Values of formation energy, density and lattice parameter a for 10 crystals of space group P-4m2. They were calculated in GPAW 26.7.0 with PW91. Mean atomic mass comes from the formula alone, not from the calculations.

```
crystal   mean atomic mass (u)  formation energy (eV/atom)  density (g/cm³)  a (Å)
Al2AsP                      40                     −0.5999             3.00   3.97
GaAlP2                      40                     −0.5508             3.13   3.91
Si3Sn                       51                      0.1248             3.53   4.06
GaBP2                       36                     −0.1998             3.67   3.52
GaAlAs2                     62                     −0.4380             4.32   4.06
GaAlN2                      31                     −0.9138             4.55   3.18
GaAlSb2                     85                     −0.1938             4.72   4.39
Zr3HfS8                     59                     −1.3817             4.74   4.40
Zr3HfSe8                    90                     −1.1003             6.22   4.64
Zr3HfO8                     48                     −3.4874             7.06   3.61
```

Lattice parameter a and mean atomic mass tend to rise together. Where the lattice parameter a is larger, the mean atomic mass is mostly higher. Al2AsP goes against this: its lattice parameter a is larger than that of Zr3HfO8 (3.97 Å against 3.61 Å), yet its mean atomic mass is lower (40 u against 48 u).